Density of states near the Fermi level and defect formation energy in point defects in crystals that contain nitrogen

For 9 point defects in crystals that contain nitrogen I computed the density of states near the Fermi level and defect formation energy using PBE as implemented in VASP. The values are collected below.

| crystal | crystal structure | defect | DOS within 0.4 eV of the Fermi level (states/eV per atom) | defect formation energy (eV) |
|---|---|---|---|---|
| HfTiN2 | P4/mmm | N vacancy (next to 4 Hf and 2 Ti), cell of 31 atoms | 0.44 | 3.30 |
| Ti4C3N | R-3m | C vacancy (site 2 of 2), cell of 31 atoms | 0.28 | 1.01 |
| TiWN | P3m1 | O interstitial, cell of 28 atoms | 0.46 | -1.59 |
| ZrN | Cmcm | N vacancy, +2.25% biaxial strain in the (10-10) plane, cell of 31 atoms | 0.34 | -0.19 |
| Ti2NbN3 | Immm | N vacancy (site 2 of 2), cell of 29 atoms | 0.45 | 2.11 |
| Ta6CN2 | P312 | N vacancy (site 1 of 2), cell of 26 atoms | 0.46 | 3.54 |
| HfTaN2 | P-6m2 | N vacancy, cell of 35 atoms | 0.37 | 2.89 |
| Ta2NbN3 | P-6 | Ta vacancy (6-fold site), cell of 35 atoms | 0.21 | 3.84 |
| Hf2TiN3 | P-3m1 | Ti vacancy, cell of 47 atoms | 0.33 | 3.00 |

I see no clear relation between the density of states near the Fermi level and the defect formation energy in this table.